Computed density, shear modulus and bulk modulus for a set of crystals of space group P4/mmm

For 11 crystals of space group P4/mmm, the density, shear modulus and bulk modulus were determined by calculation. The method was PBEsol and the code was VASP 6.6.1. Unlike the other columns, the mean atomic mass is determined by the formula and not by calculation.

| crystal | density (g/cm³) | shear modulus (GPa) | bulk modulus (GPa) | mean atomic mass (u) |
|---|---|---|---|---|
| CsKBr2 | 3.3 | 6.48 | 13.6 | 83 |
| KNa2AuO | 4.5 | 17.00 | 28.6 | 60 |
| CaSn2Pb | 7.5 | 21.84 | 48.0 | 121 |
| CaPbSe2 | 6.2 | 29.81 | 53.4 | 101 |
| CaPbF4 | 5.9 | 31.07 | 80.8 | 54 |
| Mg2ZnPd | 5.6 | 35.42 | 76.6 | 55 |
| Sr6SbPN2 | 4.5 | 41.12 | 51.8 | 71 |
| TiNiSi2 | 5.4 | 53.25 | 170.4 | 41 |
| Ba2ZrPbO6 | 7.3 | 81.98 | 141.7 | 67 |
| Ti2FeRe | 10.3 | 101.15 | 224.4 | 84 |
| CoIr | 17.2 | 188.82 | 320.4 | 126 |

Values of the density range from 3.3 g/cm³ for CsKBr2 to 17.2 g/cm³ for CoIr. A higher bulk modulus is, for the most part, accompanied by a higher density. TiNiSi2 and CaSn2Pb run counter to this tendency. The bulk modulus of TiNiSi2 (170.4 GPa) exceeds that of CaSn2Pb (48.0 GPa), whereas the density of TiNiSi2 (5.4 g/cm³) is lower than that of CaSn2Pb (7.5 g/cm³).

The synthesisability of all these crystals cannot be assessed from such calculations, and certain of them are known only as hypothetical structures.